Calculated density of states near the Fermi level and Fermi velocity of crystals that contain indium

Here we summarize PBE+D3(BJ) calculations in Quantum ESPRESSO 7.5 of the density of states near the Fermi level and Fermi velocity for 6 crystals that contain indium. Before these calculations, all structures had been relaxed with PBEsol. Only the mean atomic mass is not a calculated result. It is obtained from the chemical formula.

| crystal | structure | DOS within 0.2 eV of the Fermi level (states/eV per atom) | mean atomic mass (u) | mean Fermi velocity (×10⁵ m/s) |
|---|---|---|---|---|
| InAs | rock salt | 0.6 | 94.9 | 8.4 |
| InSi | rock salt | 0.5 | 71.5 | 12.4 |
| InSi | I-4m2 | 0.5 | 71.5 | 10.3 |
| InSi | wurtzite | 0.4 | 71.5 | 8.1 |
| InAgTeS | R3m | 0.4 | 95.6 | 5.2 |
| InAuS2 | P3m1 | 0.2 | 94.0 | 3.9 |

Of all the crystals listed, InSi (rock salt) has the highest Fermi velocity (12.4 ×10⁵ m/s) and InAuS2 the lowest (3.9 ×10⁵ m/s). The density of states near the Fermi level and the Fermi velocity tend to move in the same direction here, so crystals with a higher density of states near the Fermi level generally have a higher Fermi velocity. Compare InAs and InSi (rock salt). The density of states near the Fermi level is higher for InAs (0.6 states/eV per atom against 0.5 states/eV per atom), but the Fermi velocity of InAs is lower (8.4 ×10⁵ m/s against 12.4 ×10⁵ m/s), contrary to the trend. The mean Fermi velocity is 10.3 ×10⁵ m/s for the 3 crystals that contain silicon and 5.8 ×10⁵ m/s for all others.